## A table of product of resistivity and mean free path and density of states near the Fermi level for crystals of two elements

The following table gives calculated values for the product of resistivity and mean free path and density of states near the Fermi level of 8 crystals of two elements. The calculations were carried out in FLEUR with PBEsol. Only the mean atomic mass is not a calculated quantity here, as it follows from the formula.

| crystal | structure | resistivity × mean free path (×10⁻¹⁶ Ω m²) | DOS within 0.2 eV of the Fermi level (states/eV per atom) | mean atomic mass (u) |
|---|---|---|---|---|
| ScH2 | fluorite | 12.365 | 0.23 | 15.7 |
| AlCu | R-3m | 7.475 | 0.33 | 45.3 |
| LaH2 | fluorite | 16.835 | 0.32 | 47.0 |
| NbP | WC type | 39.328 | 0.26 | 61.9 |
| ScAg | CsCl type | 10.219 | 0.84 | 76.4 |
| WC | WC type | 24.648 | 0.15 | 97.9 |
| LuAu | CsCl type | 11.391 | 0.47 | 186.0 |
| AuPt | R-3m | 8.084 | 0.58 | 196.0 |

Of the crystals in the table, NbP has the largest product of resistivity and mean free path, 39.328 ×10⁻¹⁶ Ω m², and AlCu has the smallest, 7.475 ×10⁻¹⁶ Ω m². When we compare density of states near the Fermi level and product of resistivity and mean free path, we find that they tend to move in opposite directions: a higher density of states near the Fermi level mostly goes with a smaller product of resistivity and mean free path. Not every crystal fits this picture. For ScAg the density of states near the Fermi level is 0.84 states/eV per atom, which is higher than the 0.33 states/eV per atom of AlCu, but for AlCu the product of resistivity and mean free path is 7.475 ×10⁻¹⁶ Ω m², and that of ScAg, 10.219 ×10⁻¹⁶ Ω m², is larger.